# Crystals of space group Pmmm, lattice parameter b and effective hole mass

I ran r2SCAN calculations in VASP 6.6.1 on 11 crystals of space group Pmmm to get their lattice parameter b and effective hole mass. The table gives the results. The mean atomic mass is not a result of the calculations. It follows directly from the formula. Calculations like these do not show whether all of these crystals can be made, and some of them exist only on paper.

```
crystal     b (Å)  hole mass (mₑ)  mean atomic mass (u)
Hf3GeO8     6.660            2.00                    61
Zr2SiSnO8   6.578            2.32                    38
ZrHfTi6O16  6.564            2.18                    34
Hf2SiSnO8   6.542            2.16                    53
Ti2SiSnO8   6.444            1.90                    31
SnSiO4      6.347            1.68                    35
Si3GeO8     5.989            1.27                    24
CdPb3S4     5.889            0.12                   108
Ca3GeSe4    5.883            0.45                    64
K3NaH4      5.496            1.32                    18
Zr3SiO8     4.970            1.13                    36
```

Crystals with a larger effective hole mass mostly have a larger lattice parameter b as well, though not without exceptions. An exception I find is ZrHfTi6O16, whose effective hole mass (2.18 mₑ) is larger than that of Hf3GeO8 (2.00 mₑ) while its lattice parameter b (6.564 Å) is smaller than that of Hf3GeO8 (6.660 Å). Of all entries, Zr2SiSnO8 comes out with the largest effective hole mass (2.32 mₑ), while CdPb3S4 has the smallest (0.12 mₑ). The effective hole mass along Ti2SiSnO8 1.90 mₑ, Zr2SiSnO8 2.32 mₑ, Hf2SiSnO8 2.16 mₑ goes up at some steps and down at others.